Computed mean nearest-neighbour distance and density of crystals that contain boron

We calculate the mean nearest-neighbour distance and density of 16 crystals that contain boron with r2SCAN in VASP and collect the values in the table below.

```
crystal         structure  mean nearest-neighbour distance (Å)  density (g/cm³)
Al2In4B2Sb3As5       Amm2                               2.3811            5.281
Ti5SiB2            I4/mcm                               2.2818            4.476
AlB3As4             P-43m                               2.1625            4.659
ScBP2                P3m1                               2.1253            3.036
ZnPbB4               Pmmm                               2.0827            7.489
B2SbP                P3m1                               2.0412            4.888
Sc2PbB2S7             R32                               2.0393            2.516
VWBC                 Amm2                               2.0224           11.418
VMn3Al2B4              Cm                               1.9991            5.679
Y3In2BN6             P4mm                               1.9868            6.159
V2B3                 Cmcm                               1.9396            5.410
KB6                 Pm-3m                               1.8790            2.309
LuB6                Pm-3m                               1.8099            5.915
B5SbP2N2              R3m                               1.7755            4.194
Al3Ga2BN6            P31m                               1.7734            4.433
B6AsN5                 Cm                               1.6079            4.084
```

Knowing the density tells us little about the mean nearest-neighbour distance here.